The table lists the band gaps of 17 crystals of space group I-4, calculated with r2SCAN in the unnamed code. The crystal structures were relaxed beforehand with PBE. The column of mean atomic mass comes from the chemical formula alone.

| crystal | band gap (eV) | mean atomic mass (u) |
|---|---|---|
| Si5GeN8 | 4.1 | 23 |
| Mg4SiGeO8 | 4.2 | 23 |
| ZrSi5N8 | 3.8 | 25 |
| Si5GeC4 | 1.2 | 26 |
| HfSi5N8 | 3.9 | 31 |
| Cu4SiGeO8 | 0.0 | 34 |
| Zn4SiGeO8 | 2.8 | 35 |
| Cd4SiGeO8 | 1.9 | 48 |
| BaSrRuSnO6 | 0.2 | 54 |
| Ga2CdS4 | 2.6 | 54 |
| AlCuSiSe4 | 2.1 | 62 |
| SiGeSn4C4 | 1.0 | 62 |
| ZnCu2PbS4 | 0.0 | 66 |
| GeSn5C4 | 0.3 | 71 |
| AlGaAg2Se4 | 1.1 | 79 |
| Ga2CdSe4 | 1.8 | 81 |
| CdCu2GeTe4 | 0.0 | 103 |

In most cases, the band gap is smaller where the mean atomic mass is higher. Ga2CdSe4 runs against this: its mean atomic mass is higher than that of Cu4SiGeO8 (81 u against 34 u), yet its band gap is larger (1.8 eV against 0.0 eV). Ga2CdS4 compared with Si5GeC4 is an exception too. Although the mean atomic mass of Ga2CdS4 is higher (54 u against 26 u), its band gap is larger: 2.6 eV against 1.2 eV. The mean band gap is 3.9 eV among the 3 crystals that contain nitrogen and 1.4 eV among the others.